### Band gaps for a set of crystals of space group P3m1 that contain chlorine

We report calculated band gaps for 8 crystals of space group P3m1 that contain chlorine. Calculations used HSE06 in VASP 6.6.1. Geometries were taken from a preceding PBEsol relaxation. The mean atomic mass is not a calculated quantity. It follows directly from the chemical formula.

```
crystal     mean atomic mass (u)  band gap (eV)
MgZnAsCl                      50          0.348
LiAg2BrCl2                    62          3.245
CsTiTlCl6                     66          3.351
LuCuNCl                       72          3.136
GeSbCl                        77          0.000
SnSbCl                        92          0.000
Hg2PCl                       117          0.000
PbSbCl                       121          0.000
```

- Averaged over the 3 crystals that contain antimony, the band gap is 0.000 eV. The other crystals average 2.016 eV.
- In most cases the mean atomic mass is lower where the band gap is larger.
- Compared with MgZnAsCl, CsTiTlCl6 has a larger band gap (3.351 eV against 0.348 eV), while its mean atomic mass is higher (66 u against 50 u).